**Density of states near the Fermi level and change in volume per atom of point defects in crystals that contain niobium**

The table lists density of states near the Fermi level and change in volume per atom for 12 point defects in crystals that contain niobium, calculated with r2SCAN in the unnamed code.

```
crystal     crystal structure                      defect  DOS within 0.4 eV of the Fermi level (states/eV per atom)  change in volume (%)
TaNbCo3Cu3              P-6m2                    16.7% Mn                                                       0.62                  -0.7
NbB2                   P6/mmm                    12.5% Al                                                       0.33                   9.4
NbAu2                  P6/mmm  Hf-doped, cell of 27 atoms                                                       0.33                   0.6
Nb4P3C                   P3m1                     16.7% S                                                       0.47                   0.2
ZrTi2NbSi8                 Cm  As-doped, cell of 48 atoms                                                       0.35                   0.6
Ba3ZrNb2O9              P-3m1                      25% Bi                                                       0.14                   5.0
Nb                        bcc                    12.5% As                                                       0.63                  -2.9
NbC                 rock salt  Bi-doped, cell of 32 atoms                                                       0.32                   2.9
NbRu3              Cu3Au type  Ta-doped, cell of 32 atoms                                                       1.05                   0.0
Nb2Si3C5                 Imm2                       20% B                                                       0.35                   3.2
TiNb2MoSi8               C222                    6.25% Bi                                                       0.36                   4.3
TaNb6C7                  R-3m                    5.56% Bi                                                       0.32                   2.1
```

A smaller change in volume per atom is mostly found in crystals whose density of states near the Fermi level is higher. An exception: TiNb2MoSi8 with 6.25% Bi has a higher density of states near the Fermi level than Hf-doped NbAu2 (0.36 states/eV per atom against 0.33 states/eV per atom), while its change in volume per atom is larger (4.3 % against 0.6 %). NbB2 with 12.5% Al and Bi-doped NbC likewise go against the tendency. The density of states near the Fermi level of NbB2 with 12.5% Al is higher (0.33 states/eV per atom against 0.32 states/eV per atom), and still its change in volume per atom is larger (9.4 % against 2.9 %). Change in volume per atom ranges from -2.9 % for Nb with 12.5% As to 9.4 % for NbB2 with 12.5% Al.